Values of outward shift of the neighbours and maximum shift of a host atom calculated for point defects in crystals that contain calcium

The outward shift of the neighbours and maximum shift of a host atom reported here for 10 point defects in crystals that contain calcium are calculated values. They were obtained with UPET, using PET-MAD-S 1.6.

| crystal | crystal structure | defect | mean outward shift of neighbours (Å) | max. shift of a host atom (Å) |
|---|---|---|---|---|
| CaZn2SbAs | P3m1 | Sb vacancy, cell of 29 atoms | -0.34 | 0.4 |
| CaMg14Nb | P-6m2 | Mg vacancy (next to 2 Ca and 10 Mg), cell of 47 atoms | -0.03 | 0.3 |
| CaRuN2 | R3m | N vacancy (4-fold site), cell of 27 atoms | 0.20 | 0.2 |
| Ca2Cu6P5 | I4/mmm | P vacancy (site 1 of 3), cell of 25 atoms | 0.02 | 0.2 |
| CaCuO2 | P4/mmm | Ca vacancy, cell of 31 atoms | 0.13 | 0.1 |
| CaHfZnIr | F-43m | Ca-on-Zn antisite, cell of 32 atoms | 0.10 | 0.1 |
| CaGa2P2 | P6_3/mmc | Ga-on-P antisite, cell of 30 atoms | 0.01 | 0.1 |
| CaCuP | P6_3/mmc | Ca vacancy, cell of 23 atoms | -0.02 | 0.1 |
| CaPd2Si2 | I4/mmm | Pd vacancy, cell of 24 atoms | -0.04 | 0.1 |
| CaPt2 | cubic Laves | Pt vacancy, cell of 23 atoms | -0.01 | 0.0 |

With 0.20 Å, the N vacancy in CaRuN2 has the largest outward shift of the neighbours of all crystals in the table, whereas the outward shift of the neighbours of the Sb vacancy in CaZn2SbAs is smallest, at -0.34 Å. Within this set, the outward shifts of the neighbours and maximum shifts of a host atom show no evident correlation.